Band gaps for a set of crystals that contain indium

The values of band gaps in this table are calculated, not measured. They come from PBE runs in ABINIT for 8 crystals that contain indium. All calculations start from structures that had been relaxed with PBEsol. The column of mean atomic mass comes from the formula, not from the calculations. As a rule, PBE underestimates band gaps compared with measurement.

```json
[
  {"crystal": "YAl2InN4 (Pmmm)", "mean atomic mass (u)": 39.21, "band gap (eV)": 0.98},
  {"crystal": "MnInBr3 (R3m)", "mean atomic mass (u)": 81.89, "band gap (eV)": 0.89},
  {"crystal": "YAlInN3 (P3m1)", "mean atomic mass (u)": 45.45, "band gap (eV)": 1.59},
  {"crystal": "AlInAsP (Pmm2)", "mean atomic mass (u)": 61.92, "band gap (eV)": 1.10},
  {"crystal": "YScInN3 (P3m1)", "mean atomic mass (u)": 48.45, "band gap (eV)": 1.18},
  {"crystal": "InN (wurtzite)", "mean atomic mass (u)": 64.41, "band gap (eV)": 0.00},
  {"crystal": "In2TlP3 (P3m1)", "mean atomic mass (u)": 87.82, "band gap (eV)": 0.00},
  {"crystal": "NaLiIn2Te4 (I422)", "mean atomic mass (u)": 96.25, "band gap (eV)": 0.49}
]
```

Split the table into the 3 crystals that contain yttrium and the rest. The mean band gap is 1.25 eV for the first group and 0.50 eV for the second. Sorting by band gap roughly sorts by mean atomic mass in the opposite direction. The match is not exact. Compare YScInN3 with YAl2InN4. The band gap of YScInN3 is larger, at 1.18 eV versus 0.98 eV. Its mean atomic mass, at 48.45 u versus 39.21 u, is higher all the same.